### Calculated band gap and mean nearest-neighbour distance of crystals that contain oxygen

For 7 crystals that contain oxygen, the band gap and mean nearest-neighbour distance given below were calculated at the PW91 level using SIESTA 5.4.2.

| crystal | structure | band gap (eV) | mean nearest-neighbour distance (Å) |
|---|---|---|---|
| CdCo3O4 | P3m1 | 0.0 | 1.9750 |
| CoPtSeO | R3m | 0.0 | 2.0774 |
| TiCrCO | Cm | 0.0 | 2.0225 |
| YTi2AgO6 | Pmn2_1 | 1.5 | 1.9910 |
| LuTaO4 | P2_1 | 3.1 | 2.0413 |
| TaPO5 | P4/nmm | 3.7 | 1.6317 |
| HfO2 | P4_2/nmc | 4.6 | 2.0681 |

For these crystals, mean nearest-neighbour distance and band gap vary largely independently of one another. Although their mean nearest-neighbour distance is almost equal, at 2.0774 Å for CoPtSeO and 2.0681 Å for HfO2, the two differ markedly in band gap: 0.0 eV against 4.6 eV. Of all entries, the mean nearest-neighbour distance is largest for CoPtSeO, at 2.0774 Å, and smallest for TaPO5, at 1.6317 Å.

It should be borne in mind that such calculations do not show whether every crystal listed can be synthesised. Some are known only as computed structures.